### Computed band gaps for crystals that contain indium

Using HSE06 in the unnamed code, we calculated the band gaps of 15 crystals that contain indium, and the results are collected in the table below. Before any of these values were calculated, the structures were relaxed using PBE. The mean atomic mass needs no calculation of this kind, as it follows from the formula alone.

```
crystal              mean atomic mass (u)  band gap (eV)
Al5InN6 (P31m)                       27.8            4.2
AlInO3 (P6_3/mmc)                    38.0            3.8
AlInCu2O4 (P-3m1)                    41.6            2.0
Ga3InO6 (R-3)                        42.0            3.4
Y2Sc3In3N8 (Cmm2)                    48.1            2.3
Ga2InN3 (P6_3mc)                     49.4            1.6
InCuO2 (Pna2_1)                      52.6            1.6
Ga3In2P5 (C2)                        59.4            1.9
YIn3N4 (Cmmm)                        61.2            0.6
In2CO (R3m)                          64.4            0.0
ScInTeS2 (Imm2)                      70.3            2.4
GaIn3As2P2 (R3m)                     78.2            0.6
Ga3In2Sb5 (C2)                      104.8            0.2
GaInBiP (R3m)                       106.1            0.0
GaIn4Bi3As2 (I-4m2)                 130.6            0.0
```

- Among the 3 crystals that contain aluminium, the mean band gap comes to 3.3 eV, whereas the other crystals average 1.2 eV.
- As a loose trend, the band gap is smaller in those crystals whose mean atomic mass is higher.
- The comparison of ScInTeS2 with Ga2InN3 goes against the trend. With 70.3 u to 49.4 u, ScInTeS2 has the higher mean atomic mass, but with 2.4 eV to 1.6 eV, its band gap is the larger of the two.